The table below gives the formation energy and mean nearest-neighbour distance of 13 crystals that contain barium, as calculated with PBE in VASP 6.6.1. The column with the mean atomic mass is given by the formula alone and is not a calculated result.

```
crystal       structure  mean atomic mass (u)  formation energy (eV/atom)  mean nearest-neighbour distance (Å)
Ba2Si              Pnma                   101                     -0.3097                                3.348
Ba3In2Sb4          C2/m                   125                     -0.7343                                3.166
Ba6Sr6Pb4SO3       Fmm2                   113                     -1.2937                                2.886
BaCa2PbO         P4/mmm                    88                     -1.3997                                2.762
Ba2ClOF            Cmme                    69                     -2.9309                                2.730
BaAu4S6            R-3m                   102                     -0.3016                                2.500
Ba2LaNbO6        P4/mmm                    60                     -2.8284                                2.288
BaHfSnPbO6          I-4                    74                     -2.3910                                2.225
Ba3CdSb2O9        P-3m1                    61                     -2.0202                                2.215
BaTiO3         P6_3/mmc                    47                     -2.9594                                2.172
Ba2Ti3PbO9       P4/mmm                    51                     -2.8477                                2.161
Ba2HfTiO6          Amm2                    60                     -3.2378                                2.144
BaCaMn2O6         Fm-3m                    38                     -2.1495                                2.096
```

The mean nearest-neighbour distance is largest for Ba2Si (3.348 Å) and smallest for BaCaMn2O6 (2.096 Å). Where the mean nearest-neighbour distance is larger, the mean atomic mass is mostly higher too. This does not hold for Ba2Si and Ba6Sr6Pb4SO3. The mean nearest-neighbour distance of Ba2Si is larger (3.348 Å against 2.886 Å), but its mean atomic mass is lower, at 101 u against 113 u.